### Density of states near the Fermi level and distance to the site's neighbours of point defects in crystals that contain selenium

Here we look at 18 point defects in crystals that contain selenium. For each one, the density of states near the Fermi level and distance to the site's neighbours were calculated with PBEsol, using GPAW.

\begin{tabular}{lrrrr}
\hline
crystal & crystal structure & defect & DOS within 0.4 eV of the Fermi level (states/eV per atom) & mean distance to neighbours (Å) \\
\hline
TlNi2Se2 & I4/mmm & Br-doped, cell of 25 atoms & 0.70 & 3.23 \\
Ti3Te2Se2 & Pm & 12.5\% Br & 0.62 & 2.67 \\
Cr2Se3 & R-3 & 25\% Co & 0.56 & 2.42 \\
PdSe2 & Pa-3 & Au-doped, cell of 24 atoms & 0.56 & 2.69 \\
Cu2SeBr & R3m & Cl-doped, cell of 28 atoms & 0.52 & 2.36 \\
NbSe2 & – & 12.5\% P, sheet & 0.49 & 2.41 \\
Cu3Se2 & Cmm2 & I-doped, cell of 30 atoms & 0.45 & 2.87 \\
NbSeS & – & 25\% Bi, sheet & 0.42 & 2.78 \\
GaInSe2 & P4/mmm & 12.5\% Si & 0.37 & 2.75 \\
Hf2TeSe2S & – & 25\% Nb, sheet & 0.35 & 2.63 \\
NbWSe4 & – & 25\% Bi, sheet & 0.35 & 2.81 \\
TiSnSe4 & – & 25\% In, sheet & 0.33 & 2.73 \\
ZrSnSe2S2 & – & 25\% Al, sheet & 0.33 & 2.53 \\
ZrHfSeC & R3m & 25\% P, −2.4\% biaxial strain in the (0001) plane & 0.27 & 2.70 \\
TiSe2 & – & 8.33\% Sc, sheet & 0.26 & 2.64 \\
ZrHf2Te3Se3 & – & 16.7\% As, sheet & 0.21 & 2.62 \\
Cd2SnTeSe2 & P3m1 & As-doped, cell of 24 atoms & 0.20 & 2.83 \\
CdSnSe2 & P4/mmm & Al-doped, cell of 32 atoms & 0.19 & 2.68 \\
\hline
\end{tabular}

The density of states near the Fermi level ranges from 0.19 states/eV per atom for Al-doped CdSnSe2 up to 0.70 states/eV per atom for Br-doped TlNi2Se2. If you compare the distance to the site's neighbours with the density of states near the Fermi level, you will not find any clear pattern here. Two crystals can share nearly the same distance to the site's neighbours and still differ in density of states near the Fermi level: Ti3Te2Se2 with 12.5% Br has 2.67 Å and 0.62 states/eV per atom, while Al-doped CdSnSe2 has 2.68 Å and 0.19 states/eV per atom.